Table of minimum optical phonon frequency and volume per atom, crystals of space group Immm that contain oxygen

The table gives minimum optical phonon frequency and volume per atom of 12 crystals of space group Immm that contain oxygen. These are calculated values, obtained with PBEsol in the unnamed code.

```
crystal,min. optical phonon at Γ (cm⁻¹),volume per atom (Å³)
Hf3PbO8,53.59,12.887
Zr3SnO8,57.51,12.611
Na2NiO2,139.22,12.142
ZrHf2TiO8,52.97,11.987
SiSnPb2O8,46.79,11.985
TaAl2N3O,-481.71,11.966
Hf3GeO8,46.87,11.723
Hf2GeO6,-290.44,10.204
Hf2TiO6,-191.17,10.177
ZrTiSi2O8,35.89,9.695
Mg4ZnO5,136.68,9.426
Si3GeO8,198.68,8.237
```

The minimum optical phonon frequency ranges from −481.71 cm⁻¹ for TaAl2N3O to 198.68 cm⁻¹ for Si3GeO8. The minimum optical phonon frequency does not follow the volume per atom in any clear way in this set. Compare Na2NiO2 and TaAl2N3O. Volume per atom: 12.142 Å³ and 11.966 Å³, almost equal. Minimum optical phonon frequency: 139.22 cm⁻¹ and −481.71 cm⁻¹, clearly apart. Read negative values as imaginary frequencies. Any such value means this form of the structure is not stable.